Here we have calculated the ionisation energy, band gap and electron affinity for 7 films with (001) faces, using r2SCAN as the method and VASP 6.6.1 as the program, and collected the results in a table. The structures used here were not relaxed with the same method but had been relaxed beforehand with PBE.

| crystal | crystal structure | film | ionisation energy (eV) | band gap (eV) | electron affinity (eV) |
|---|---|---|---|---|---|
| CoSe2(001) | Pa-3 | 5.8 Å | 5.191 | 0.441 | 4.75 |
| Sc2AlN3(001) | I4/mmm | 13.1 Å | 3.207 | 0.538 | 2.67 |
| SiGeO4(001) | P2_1/c | 7.1 Å | 7.565 | 3.653 | 3.91 |
| AgCl(001) | rock salt | 5.6 Å | 6.038 | 1.880 | 4.16 |
| Ge(001) | P4_32_12 | 9.0 Å, H-capped | 5.316 | 1.601 | 3.72 |
| CdSb(001) | Pbca | 13.1 Å | 4.634 | 0.687 | 3.95 |
| PbS(001) | rock salt | 15.0 Å | 4.538 | 1.121 | 3.42 |

There is a clear trend between the ionisation energy and the band gap. On the whole, the crystals with a higher ionisation energy also show a larger band gap. An exception can be found in CoSe2(001) and PbS(001). With 5.191 eV, CoSe2(001) has a higher ionisation energy than PbS(001) with 4.538 eV, yet its band gap (0.441 eV) is smaller than the band gap of PbS(001) (1.121 eV).